The table below lists the lattice parameter a, density and band gap of 7 crystals of space group P-43m that contain antimony, all calculated with LDA in GPAW 26.7.0.

| crystal | a (Å) | density (g/cm³) | band gap (eV) |
|---|---|---|---|
| Ga4SbP3 | 5.59 | 4.70 | 0.4 |
| Al3GaSb4 | 6.09 | 4.70 | 0.5 |
| Al3InSb4 | 6.18 | 4.81 | 0.9 |
| AlGa3Sb4 | 6.06 | 5.40 | 0.4 |
| Ga3InSb4 | 6.14 | 5.81 | 0.0 |
| Sc4NiPd3Sb4 | 6.17 | 7.40 | 0.2 |
| Cu3SbTe4 | 5.69 | 7.42 | 0.0 |

The 4 crystals that contain gallium have a mean density of 5.15 g/cm³, while the others average 6.54 g/cm³. There is a general tendency for the band gap to be smaller in crystals whose density is higher, even if not every pair follows it. A case that runs against it is Al3InSb4, whose density of 4.81 g/cm³ exceeds the 4.70 g/cm³ of Ga4SbP3, while its band gap of 0.9 eV is larger than the value for Ga4SbP3, 0.4 eV. With LDA, calculated band gaps usually come out smaller than the measured values.